Films that contain platinum: work function and density of states near the Fermi level

For 10 films that contain platinum, the work function and density of states near the Fermi level were calculated with PBE. The calculations were done in GPAW 26.7.0. The table shows the results.

\begin{tabular}{lrrrr}
\hline
crystal & crystal structure & film & work function (eV) & DOS within 0.2 eV of the Fermi level (states/eV per atom) \\
\hline
Ni3Pt(111) & – & 8 Å, Pt at the surface & 5.180 & 1.658 \\
PtIrSi2(010) & P2\_1/m & 8.9 Å & 4.867 & 0.420 \\
Pt2Ge(10-10) & P-62m & 5.9 Å & 4.974 & 0.482 \\
AlPt(001) & – & 10 Å, Al at the surface & 4.491 & 0.293 \\
NiPtGe(100) & I-4m2 & 3.9 Å & 4.925 & 0.636 \\
NiPt(10-10) & R-3m & 5.5 Å & 5.085 & 1.580 \\
MnNi6Pt(111) & – & 8 Å, Mn at the surface & 4.930 & 1.272 \\
PtAs2(10-11) & P-3m1 & 10.5 Å & 4.597 & 0.423 \\
CoNiPt(100) & Imm2 & 6.6 Å & 4.596 & 1.176 \\
CoNiPt2(110) & Pmmm & 4.4 Å & 5.267 & 1.545 \\
\hline
\end{tabular}

The density of states near the Fermi level and the work function seem to rise together. There may be exceptions to this. The trend does not hold for CoNiPt(100) and PtIrSi2(010). CoNiPt(100) has a density of states near the Fermi level of 1.176 states/eV per atom, while PtIrSi2(010) has 0.420 states/eV per atom. However, CoNiPt(100) has a work function of 4.596 eV, which is smaller than the 4.867 eV of PtIrSi2(010).